Crystals that contain antimony: calculated density and mean nearest-neighbour distance

For 11 crystals that contain antimony, the density and mean nearest-neighbour distance were calculated with r2SCAN+D3(BJ) in VASP. The values are collected in the following table. The column with the mean atomic mass is derived from the formula and not from any calculation.

```json
[
  {"crystal": "Sc2Sb2Te3Se3 (Pm)", "mean atomic mass (u)": 95.31, "density (g/cm³)": 5.6, "mean nearest-neighbour distance (Å)": 2.7453},
  {"crystal": "Sb2AsTeSe (C2/m)", "mean atomic mass (u)": 105.00, "density (g/cm³)": 6.1, "mean nearest-neighbour distance (Å)": 2.6604},
  {"crystal": "TaGe2Sb (P3m1)", "mean atomic mass (u)": 111.99, "density (g/cm³)": 7.6, "mean nearest-neighbour distance (Å)": 2.6582},
  {"crystal": "GaIn3SbAs3 (R3m)", "mean atomic mass (u)": 95.09, "density (g/cm³)": 5.6, "mean nearest-neighbour distance (Å)": 2.5871},
  {"crystal": "AlInSbAs (Pmm2)", "mean atomic mass (u)": 84.62, "density (g/cm³)": 5.0, "mean nearest-neighbour distance (Å)": 2.5765},
  {"crystal": "SbAsI3Cl3 (P3)", "mean atomic mass (u)": 85.47, "density (g/cm³)": 3.8, "mean nearest-neighbour distance (Å)": 2.5030},
  {"crystal": "Al3SbAs2 (Imm2)", "mean atomic mass (u)": 58.76, "density (g/cm³)": 4.0, "mean nearest-neighbour distance (Å)": 2.4806},
  {"crystal": "InBSb2 (R3m)", "mean atomic mass (u)": 92.29, "density (g/cm³)": 5.9, "mean nearest-neighbour distance (Å)": 2.4307},
  {"crystal": "AlBSb2 (R3m)", "mean atomic mass (u)": 70.33, "density (g/cm³)": 5.0, "mean nearest-neighbour distance (Å)": 2.3883},
  {"crystal": "GaBSb2 (R3m)", "mean atomic mass (u)": 81.01, "density (g/cm³)": 5.8, "mean nearest-neighbour distance (Å)": 2.3780},
  {"crystal": "SbS2 (C2/m)", "mean atomic mass (u)": 61.96, "density (g/cm³)": 4.3, "mean nearest-neighbour distance (Å)": 2.3320}
]
```

The mean nearest-neighbour distance and the mean atomic mass tend to rise together: where the mean nearest-neighbour distance is larger, the mean atomic mass is mostly higher too. The comparison of Al3SbAs2 with GaBSb2 departs from the trend: the mean nearest-neighbour distance is 2.4806 Å for Al3SbAs2 and 2.3780 Å for GaBSb2, but the mean atomic mass is 58.76 u and 81.01 u, so Al3SbAs2 has the lower value.

Of all entries, Sc2Sb2Te3Se3 shows the largest mean nearest-neighbour distance and SbS2 the smallest, with values of 2.7453 Å and 2.3320 Å. In the series AlBSb2 2.3883 Å, GaBSb2 2.3780 Å, InBSb2 2.4307 Å, one element is replaced by the next heavier member of its group, but the mean nearest-neighbour distance does not change in one direction throughout.